**Computed band gap and volume per atom of crystals that contain oxygen**

I calculated the band gap and volume per atom of 14 crystals that contain oxygen with r2SCAN in the unnamed plane-wave code, and the results are in the table below.

```
crystal,band gap (eV),volume per atom (Å³)
SiO2 (Imma),6.2,18.55
CO2 (Imma),5.0,10.99
HfSi3O8 (Pmm2),4.7,9.72
Hf6Al2O15 (P2),4.6,11.21
RbMgSbO3 (Cm),3.6,22.18
HfTi3O8 (Pmm2),3.3,11.07
TiO2 (I4/m),2.1,11.86
Li2PdO3 (C2/m),1.9,9.00
Sr2TeO (R-3m),1.4,26.08
SnO2 (fluorite),0.8,10.84
SnO (P-62m),0.0,16.70
CdO2 (P6/mmm),0.0,11.17
Ti2O (CdI2 type),0.0,12.11
AlH2O2 (P-3m1),0.0,8.49
```

Knowing the volume per atom of one of these crystals doesn't tell you much about its band gap.